# Volume per atom and density of crystals that contain vanadium

This entry covers 10 crystals that contain vanadium. Their volume per atom and density come from r2SCAN+rVV10 calculations run in VASP.

```
crystal    structure  volume per atom (Å³)  density (g/cm³)
V2AlO4        spinel                10.120              4.5
Ta2VN3           P-6                10.661             11.8
VCr3           Fm-3m                11.576              7.4
VIr3      Cu3Au type                13.829             18.8
VWSe2S2         P3m1                19.170              6.6
VMoP2Br2       P-6m2                21.499              4.7
V4Te7Se         P3m1                25.535              6.4
VWMo2Te8        Pmm2                25.678              7.8
VTe2            Pa-3                25.736              6.6
VTe2       CdI2 type                25.983              6.5
```

Knowing the volume per atom of a crystal in this table tells you little about its density. Density is the mean atomic mass divided by the volume per atom. With the mass in u and the volume in Å³, multiplying the ratio by 1.6605 gives g/cm³. Of all the crystals listed, VTe2 (CdI2 type) comes out with the largest volume per atom (25.983 Å³), while V2AlO4 has the smallest (10.120 Å³). On average, the volume per atom comes to 25.733 Å³ for the 4 crystals that contain tellurium and to 14.476 Å³ for the remaining ones.